Below: density, volume per atom and formation energy for 14 crystals that contain gallium, as calculated with MACE-MPA-0 in MACE.

| crystal | density (g/cm³) | volume per atom (Å³) | formation energy (eV/atom) |
|---|---|---|---|
| ScGaN2 (P4/mmm) | 5.476 | 10.818 | -0.92 |
| Al7GaCu4 (R3m) | 4.384 | 16.186 | -0.17 |
| Ga7Sb3P4 (R3m) | 4.735 | 24.479 | -0.25 |
| Ga2O3 (R3m) | 5.884 | 10.580 | -1.93 |
| ZnGa2Se4 (I-4) | 4.872 | 25.354 | -0.66 |
| GaBi5 (P-62m) | 10.208 | 30.220 | 0.11 |
| GaInCd4O6 (P2/m) | 7.437 | 13.586 | -1.17 |
| Li2AlGaO4 (P-3m1) | 3.394 | 10.677 | -2.25 |
| CaAlGaTe4 (I222) | 4.706 | 32.621 | -0.74 |
| AlGaPN (Pmm2) | 3.833 | 15.345 | -0.54 |
| AlGaAsP (R3m) | 3.807 | 22.091 | -0.46 |
| LiGa2Ni (Heusler) | 6.598 | 12.903 | -0.38 |
| GaBi (zinc blende) | 7.127 | 32.470 | 0.01 |
| Zn2GaAgO4 (P2/m) | 6.545 | 11.810 | -1.30 |

At the top of the range for volume per atom stood CaAlGaTe4 with 32.621 Å³, and at the bottom stood Ga2O3 with 10.580 Å³. Crystals with a higher formation energy mostly had a larger volume per atom as well. Al7GaCu4 and CaAlGaTe4 were one exception. Although Al7GaCu4 had the higher formation energy (-0.17 eV/atom, against -0.74 eV/atom for CaAlGaTe4), its volume per atom of 16.186 Å³ was smaller than the 32.621 Å³ of CaAlGaTe4. For LiGa2Ni and ZnGa2Se4 the tendency did not hold either. The formation energy was -0.38 eV/atom for LiGa2Ni and -0.66 eV/atom for ZnGa2Se4, so the formation energy of LiGa2Ni was higher. The volume per atom was 12.903 Å³ for LiGa2Ni and 25.354 Å³ for ZnGa2Se4, so the volume per atom of LiGa2Ni was smaller.